This table covers 17 crystals of space group P-3m1. For each crystal it gives mean nearest-neighbour distance and density of states near the Fermi level, as calculated with PBE in VASP 6.6.1.

| crystal | mean nearest-neighbour distance (Å) | DOS within 0.2 eV of the Fermi level (states/eV per atom) |
|---|---|---|
| In2AuSn | 2.9355 | 0.5 |
| AlAgTe2 | 2.8964 | 0.2 |
| Y2PTe2Se | 2.8766 | 1.2 |
| In2Au3 | 2.8346 | 0.3 |
| LiAgSn2 | 2.7823 | 0.4 |
| CrPtSe2 | 2.6262 | 0.7 |
| Pt2Ge3 | 2.5918 | 0.5 |
| CoRh | 2.5429 | 1.4 |
| Zr2TiS6 | 2.5282 | 0.3 |
| NiRu | 2.5281 | 1.5 |
| Zr4Al2CN | 2.4639 | 0.4 |
| Co2NiSi6 | 2.3030 | 0.2 |
| Hf2TaC3 | 2.2795 | 0.2 |
| HfNb2CN2 | 2.2144 | 0.4 |
| TaWN2 | 2.2104 | 0.4 |
| ZnCu2SiO4 | 1.8730 | 0.3 |
| Li2MgSiO4 | 1.8189 | 0.5 |

Across this table, knowing the mean nearest-neighbour distance of a crystal says little about its density of states near the Fermi level. The mean nearest-neighbour distance ranges from 1.8189 Å for Li2MgSiO4 to 2.9355 Å for In2AuSn. The crystals Zr2TiS6 and NiRu have nearly the same mean nearest-neighbour distance, 2.5282 Å and 2.5281 Å. Their density of states near the Fermi level differs clearly, with 0.3 states/eV per atom for Zr2TiS6 and 1.5 states/eV per atom for NiRu.